For 12 films with (0001) faces, work function and density of states near the Fermi level were computed at the PBEsol level with VASP, as listed below. Before the calculations, each structure was relaxed using PBE.

| crystal | crystal structure | film | work function (eV) | DOS within 0.2 eV of the Fermi level (states/eV per atom) |
|---|---|---|---|---|
| ZrNb3Mn2(0001) | – | 11 Å, Zr at the surface | 2.801 | 1.037 |
| Nb2Mn(0001) | – | 11 Å, Nb at the surface | 3.506 | 1.030 |
| TaNb3Mn2(0001) | – | 11 Å, Ta at the surface | 3.639 | 1.011 |
| CuS(0001) | P6_3/mmc | 13.7 Å | 3.843 | 0.238 |
| Fe3Ni2(0001) | R-3m | 8.2 Å | 3.878 | 1.436 |
| TaSi2(0001) | P6_222 | 4.4 Å | 4.429 | 0.611 |
| Fe3Co2(0001) | R-3m | 12.3 Å | 4.468 | 0.841 |
| Fe3CoPd(0001) | – | 8 Å, Pd at the surface | 4.495 | 1.005 |
| Cu3Sn(0001) | P6_3/mmc | 8.6 Å | 4.513 | 0.282 |
| Fe3CoPt(0001) | – | 8 Å, Pt at the surface | 4.920 | 0.887 |
| ZnPd3(0001) | P6_3/mmc | 6.8 Å | 5.085 | 1.171 |
| Co3Mo(0001) | P6_3/mmc | 8.2 Å | 5.134 | 1.150 |

Of all entries, Fe3Ni2(0001) reaches the highest density of states near the Fermi level (1.436 states/eV per atom), while CuS(0001) has the lowest (0.238 states/eV per atom). The work function and the density of states near the Fermi level do not follow each other in any clear way here. CuS(0001) and Fe3Ni2(0001) have nearly the same work function, 3.843 eV and 3.878 eV, but clearly different densities of states near the Fermi level, 0.238 states/eV per atom and 1.436 states/eV per atom.